Below are the volume per atom and maximum zone-centre phonon frequency without LO shift of 16 crystals of space group I-4m2, all calculated in SevenNet at the SevenNet-l3i5 level.

```
crystal     volume per atom (Å³)  max. phonon at Γ, no LO shift (cm⁻¹)
ZrHf2NbN4                  11.66                                 498.6
MgZn2O3                    12.34                                 566.1
Cd2HgSe2S                  28.98                                 232.4
HfSi2SnO8                  11.00                                 968.2
Al5In2Sb7                  31.97                                 279.5
Ta2Mo2CN                   13.06                                 642.0
Al2GaAs3                   23.74                                 365.0
BeHg2Te2Se                 29.62                                 415.3
TiSiSn2O8                  11.70                                 912.5
ScVSi2O8                   10.33                                 969.7
Al3As2P                    22.47                                 410.8
LaTa2CuO7                  13.64                                 817.4
HfGeO4                     12.65                                 698.7
SrCoNiAs2                  18.24                                 210.4
AlGa4As4N                  20.80                                 377.3
ErAgSO                     17.89                                 402.7
```

Crystals with a higher maximum zone-centre phonon frequency without LO shift mostly have a smaller volume per atom. The trend fails for BeHg2Te2Se against SrCoNiAs2. With the higher maximum zone-centre phonon frequency without LO shift (415.3 cm⁻¹ against 210.4 cm⁻¹), BeHg2Te2Se has the larger volume per atom (29.62 Å³ against 18.24 Å³). The maximum zone-centre phonon frequency without LO shift ranges from 210.4 cm⁻¹ for SrCoNiAs2 to 969.7 cm⁻¹ for ScVSi2O8. For the 3 crystals that contain silicon, the maximum zone-centre phonon frequency without LO shift averages 950.1 cm⁻¹. For the others it averages 455.1 cm⁻¹.